The Young's modulus and elastic constant C13 of crystals that contain yttrium

The values in the table come from LDA calculations in CP2K and give the Young's modulus and elastic constant C13 of 16 crystals that contain yttrium.

| crystal | structure | Young's modulus (GPa) | C13 (GPa) |
|---|---|---|---|
| YScN2 | P4/mmm | 357.1 | 96 |
| YSc2InN4 | I4/mmm | 318.6 | 128 |
| YInN2 | P4/mmm | 277.5 | 105 |
| YAlN2 | R-3m | 266.3 | 101 |
| Y2InN3 | P-3m1 | 257.2 | 100 |
| YScP2 | P4/mmm | 166.1 | 31 |
| YScAs2 | P4/mmm | 144.9 | 28 |
| YCuO2 | P6_3/mmc | 98.2 | 105 |
| YAgO2 | P6_3/mmc | 85.2 | 93 |
| LaYS3 | P3m1 | 56.0 | 61 |
| KYMgN2 | P-4m2 | 50.1 | 8 |
| Y2Se3 | P-3m1 | 45.8 | 59 |
| LaYGeI2 | R3m | 40.6 | 13 |
| YInAg2S4 | I-4 | 25.2 | 64 |
| YInAg2Se4 | I-4 | 21.2 | 56 |
| YBiI6 | R3 | 19.1 | 6 |

The Young's modulus ranges from 19.1 GPa for YBiI6 to 357.1 GPa for YScN2. Where the Young's modulus is higher, the elastic constant C13 is mostly higher too. An exception is YScAs2: its Young's modulus of 144.9 GPa is higher than that of YInAg2S4 (25.2 GPa), while its elastic constant C13 of 28 GPa is lower than that of YInAg2S4 (64 GPa). Another exception appears with KYMgN2 and YInAg2Se4. The Young's modulus of KYMgN2 is higher, 50.1 GPa compared with 21.2 GPa for YInAg2Se4, but its elastic constant C13 (8 GPa) is lower than that of YInAg2Se4 (56 GPa). Along the series YScN2 357.1 GPa, YScP2 166.1 GPa, YScAs2 144.9 GPa, in which a single element descends its group, each step lowers the Young's modulus. Splitting the table, we find a mean Young's modulus of 254.5 GPa for the 6 crystals that contain nitrogen and of 70.2 GPa for the rest.